In this experiment 8 crystals of space group R3m were calculated with SevenNet-l3i5 in SevenNet, and their elastic constants C44 are set out below. Mean atomic masses were obtained from the formulae rather than computed.

```
crystal     mean atomic mass (u)  C44 (GPa)
SiC                           20        107
Ti2NbCr2N5                    36         81
HfTi3TaN5                     57        131
HfTiSiC                       67         82
Si3Ge5Sn2                     68         19
Si3Sn7                        92         13
Pd5SiPb                      110         19
Al2Cd4AuIr                   112          8
```

No crystal in the table exceeds HfTi3TaN5 in elastic constant C44 (131 GPa), and none falls below Al2Cd4AuIr (8 GPa). The mean atomic mass and the elastic constant C44 broadly run against each other: crystals whose mean atomic mass is higher mostly have a lower elastic constant C44. HfTi3TaN5 and SiC do not fit the pattern. With 57 u, HfTi3TaN5 has a higher mean atomic mass than SiC with 20 u, yet the elastic constant C44 of HfTi3TaN5 (131 GPa) is higher than that of SiC (107 GPa). Averaged over the 3 crystals that contain titanium, the elastic constant C44 is 98 GPa, against 33 GPa for the others.